## Crystals of space group P3m1 that contain silver: calculated lattice parameter a, density of states near the Fermi level and formation energy

Below are calculated values of the lattice parameter a, density of states near the Fermi level and formation energy for 10 crystals of space group P3m1 that contain silver, obtained with optB86b-vdW in VASP. Unlike the other columns, the mean atomic mass comes straight from the chemical formula and was not calculated.

| crystal | a (Å) | DOS within 0.2 eV of the Fermi level (states/eV per atom) | formation energy (eV/atom) | mean atomic mass (u) |
|---|---|---|---|---|
| InCuAgPd | 2.99 | 0.3 | 0.0015 | 98 |
| InAgAuPd | 3.05 | 0.3 | -0.0959 | 132 |
| InNiAgPd | 2.98 | 0.6 | 0.0357 | 97 |
| Ta2Cu3Ag | 2.79 | 0.6 | 0.2330 | 110 |
| Zr2Cu3Ag | 2.92 | 0.6 | 0.1400 | 80 |
| Nb2Cu3Ag | 2.77 | 0.7 | 0.2162 | 81 |
| AlCo2Ag2As | 4.02 | 0.7 | 0.0591 | 73 |
| CuAgIrRu | 2.72 | 0.8 | 0.1762 | 116 |
| Ti2Cu3Ag | 2.72 | 0.8 | 0.1009 | 66 |
| InCoAgPd | 2.94 | 0.9 | 0.1717 | 97 |

A similar lattice parameter a, 2.98 Å for InNiAgPd and 2.94 Å for InCoAgPd, does not mean a similar formation energy here: the values are 0.0357 eV/atom and 0.1717 eV/atom. There is a general tendency for the formation energy to be lower where the lattice parameter a is larger. A counterexample is Ta2Cu3Ag, whose lattice parameter a (2.79 Å) is larger than that of Ti2Cu3Ag (2.72 Å) but whose formation energy (0.2330 eV/atom) is higher than the value for Ti2Cu3Ag (0.1009 eV/atom). AlCo2Ag2As likewise breaks the pattern when set beside InCuAgPd. With 4.02 Å, its lattice parameter a is larger than the 2.99 Å of InCuAgPd, but its formation energy (0.0591 eV/atom) is higher than that of InCuAgPd (0.0015 eV/atom). Taken as a group, the 6 crystals that contain copper average 2.82 Å in lattice parameter a, against 3.25 Å for all other entries.